## Volume per atom and density of crystals that contain zirconium

Calculations with PBE, run in VASP, gave the volume per atom and density of 10 crystals that contain zirconium, which are listed in the table. The mean atomic mass in the table was not a result of the calculations but followed from the formula of each crystal.

| crystal | structure | mean atomic mass (u) | volume per atom (Å³) | density (g/cm³) |
|---|---|---|---|---|
| Zr2Br | antifluorite | 87 | 23.3 | 6.2 |
| Zr2BiN2 | P-6m2 | 84 | 20.7 | 6.7 |
| Zr2BiN2 | P4_2/mmc | 84 | 18.1 | 7.7 |
| ZrCu | rock salt | 77 | 19.4 | 6.6 |
| Zr3P2 | P4/mbm | 67 | 17.9 | 6.2 |
| CaZr | P2_13 | 66 | 28.9 | 3.8 |
| ZrNb2N4 | C2/m | 48 | 12.4 | 6.4 |
| Zr3TiN4 | P4/mmm | 47 | 11.6 | 6.8 |
| MgZr2O3 | I4/mmm | 42 | 15.4 | 4.6 |
| ZrAl3N4 | P4/mmm | 29 | 9.7 | 4.9 |

On the whole, the volume per atom was larger where the mean atomic mass was higher, although the tendency was not strict. Zr2BiN2 (P4_2/mmc) did not follow this tendency. Its mean atomic mass was higher than that of CaZr (84 u against 66 u), yet its volume per atom was smaller, at 18.1 Å³ against 28.9 Å³. The largest volume per atom in the table was found for CaZr (28.9 Å³), the smallest volume per atom for ZrAl3N4 (9.7 Å³).

As is usual for PBE, the calculated volumes tended to be a little too large and the densities a little too low.